Calculated volume per atom, density and density of states near the Fermi level for 12 crystals of space group P3m1. Method: PBE+D3. Code: CP2K 2026.2. Mean atomic mass here is a formula value, not an output of the runs.

```
crystal    volume per atom (Å³)  density (g/cm³)  mean atomic mass (u)  DOS within 0.2 eV of the Fermi level (states/eV per atom)
SiPb3                    36.765             7.34                162.42                                                      0.341
Al2GePbI2                29.208             5.57                 97.93                                                      0.295
AlIn2AsN2                17.457             5.70                 59.93                                                      0.272
Sn2TeSeS2                26.323             5.34                 84.69                                                      0.241
Ga2InSbN2                17.473             6.40                 67.34                                                      0.232
In2AsN                   22.053             6.00                 79.64                                                      0.204
InBAs2                   20.897             5.47                 68.87                                                      0.173
GaInSbAs                 29.651             5.34                 95.31                                                      0.118
Ge2SnPb                  31.392             6.23                117.79                                                      0.099
SiSn3                    32.076             4.97                 96.05                                                      0.084
Ge5Sn3                   28.255             5.28                 89.91                                                      0.064
Ga3SbAsP                 24.466             4.94                 72.80                                                      0.034
```

- For density of states near the Fermi level, SiPb3 is at the top with 0.341 states/eV per atom and Ga3SbAsP at the bottom with 0.034 states/eV per atom.
- Density and density of states near the Fermi level tend to rise together here. There are exceptions.
- Ge2SnPb and Sn2TeSeS2 go against this. Density: 6.23 g/cm³ for Ge2SnPb, 5.34 g/cm³ for Sn2TeSeS2. Density of states near the Fermi level: 0.099 states/eV per atom for Ge2SnPb, 0.241 states/eV per atom for Sn2TeSeS2. So Ge2SnPb has the higher density but the lower density of states near the Fermi level.
- Same for Ga2InSbN2 and Al2GePbI2. Ga2InSbN2 has the higher density, 6.40 g/cm³ against 5.57 g/cm³. Its density of states near the Fermi level of 0.232 states/eV per atom is still lower than the 0.295 states/eV per atom of Al2GePbI2.

Whether each of these crystals can be made is open. These calculations don't answer it, and some crystals exist only on paper.